The table lists the volume per atom and density of states near the Fermi level of 9 crystals of space group Amm2. All values were calculated with PBEsol in Quantum ESPRESSO 7.5.

<table>
<tr><th>crystal</th><th>volume per atom (Å³)</th><th>DOS within 0.2 eV of the Fermi level (states/eV per atom)</th></tr>
<tr><td>LaZrCoAu</td><td>20.6</td><td>0.87</td></tr>
<tr><td>Zr2HfRuN2</td><td>14.3</td><td>0.67</td></tr>
<tr><td>Ni5AuSn2</td><td>13.4</td><td>0.61</td></tr>
<tr><td>ZrTiVSi3</td><td>15.1</td><td>0.47</td></tr>
<tr><td>Zr2HfAl3Ni3</td><td>15.5</td><td>0.45</td></tr>
<tr><td>Hf3TiN2</td><td>14.3</td><td>0.44</td></tr>
<tr><td>Zn9Cd</td><td>14.7</td><td>0.24</td></tr>
<tr><td>TaNbB2</td><td>11.1</td><td>0.22</td></tr>
<tr><td>InSb3Se2O4</td><td>16.6</td><td>0.08</td></tr>
</table>

In this table, the density of states near the Fermi level does not follow the volume per atom in any clear way. Among the crystals, 4 contain zirconium. On average, their volume per atom is 16.4 Å³. The remaining crystals average 14.0 Å³. The largest value of the volume per atom is 20.6 Å³, for LaZrCoAu. The smallest is 11.1 Å³, for TaNbB2.